Calculated mean nearest-neighbour distance and density of crystals that contain cerium

The table lists the mean nearest-neighbour distance and density of 14 crystals that contain cerium, calculated with PET-OMat-S in UPET.

```
crystal             mean nearest-neighbour distance (Å)  density (g/cm³)
Ce3GaBr3 (Pm-3m)                                 3.0283              5.5
Ce4Cu2AgAu (Pmmm)                                2.9454              9.4
LaCeRu4 (F-43m)                                  2.8506             10.2
CeIr3 (R-3m)                                     2.7599             16.5
CeAlSi (I4_1md)                                  2.6852              5.1
CeGa2Pd2 (P4/nmm)                                2.6719              8.4
Ba2CeCrS6 (P4/mmm)                               2.6438              4.2
Ce2AlCo2As (P4mm)                                2.6184              7.0
CePd2Si2 (I4/mmm)                                2.5705              7.7
CeIr2Si2 (I4/mmm)                                2.5705             11.3
CeCu2SiGe (I4mm)                                 2.5457              7.2
CeYZn2Cu2P4 (Pc)                                 2.4797              5.6
CeOs4P12 (Im-3)                                  2.3780              7.9
Ce2ZrO6 (P-3m1)                                  2.2649              6.8
```

CeIr3 and Ba2CeCrS6 mark the two ends of the density range, at 16.5 g/cm³ and 4.2 g/cm³ respectively. Neither a rising nor a falling trend of the mean nearest-neighbour distance with the density can be identified in these data. Calculations such as these cannot establish that every crystal listed can be made. Some of them exist only on paper.